**Films that contain oxygen: calculated ionisation energy and band gap**

Listed below are 9 films that contain oxygen with their ionisation energy and band gap, all calculated with r2SCAN in the unnamed code.

```
crystal         crystal structure                    film  ionisation energy (eV)  band gap (eV)
TiCoO3(0001)                  R-3                   9.3 Å                   4.518          1.056
BaNiO3(11-20)              P6_3mc                   5.6 Å                   4.714          1.478
MgSiO3(001)                  C2/m                  16.7 Å                   6.288          3.481
In2O3(0001)                  R-3c                  12.3 Å                   6.401          1.838
CoAs2O6(10-11)              P-31m                   9.1 Å                   6.710          1.508
ZrGeO4(100)                  C2/m                  16.9 Å                   7.001          4.149
Al2O3(100)                   C2/m                   5.8 Å                   7.307          5.168
ZrO2(010)                       –  10 Å, O at the surface                   7.315          3.739
LiTaO3(11-20)                 R3c                   7.8 Å                   7.333          3.599
```

Values of ionisation energy range from 4.518 eV for TiCoO3(0001) up to 7.333 eV for LiTaO3(11-20). Crystals with a larger band gap mostly have a higher ionisation energy as well, though not without exceptions. For MgSiO3(001) (band gap 3.481 eV, ionisation energy 6.288 eV) and CoAs2O6(10-11) (band gap 1.508 eV, ionisation energy 6.710 eV), the tendency fails: the larger band gap belongs to MgSiO3(001), yet its ionisation energy is lower.